Calculated minimum direct gap and density of crystals of two elements

The table below lists the minimum direct gap and density of 11 crystals of two elements, as calculated with vdW-DF3-opt1 in Quantum ESPRESSO.

```
crystal           minimum direct gap (eV)  density (g/cm³)
Sb2Te3 (P-3m1)                        0.2            6.307
CdTe (R3m)                            0.6            5.732
ZnTe (wurtzite)                       1.2            5.686
SnS2 (CdI2 type)                      1.4            4.456
AlAs (wurtzite)                       1.7            3.675
MgTe (NiAs type)                      2.0            4.865
ZnS (P6_3mc)                          2.0            4.191
MgTe (R3m)                            2.4            3.774
BN (Fmm2)                             4.5            2.311
SiO2 (rutile)                         5.4            4.210
CaF2 (fluorite)                       7.5            3.265
```

The highest density in the table belongs to Sb2Te3 (6.307 g/cm³). The lowest belongs to BN (2.311 g/cm³). As a rule, though not without exceptions, the crystals with the higher density are those with the smaller minimum direct gap. One exception is SiO2, compared with AlAs. Although the density of SiO2 is higher (4.210 g/cm³ against 3.675 g/cm³), its minimum direct gap (5.4 eV) is larger than that of AlAs (1.7 eV). ZnS and SiO2 have almost equal densities, 4.191 g/cm³ and 4.210 g/cm³. Their minimum direct gaps, however, are clearly different: 2.0 eV and 5.4 eV.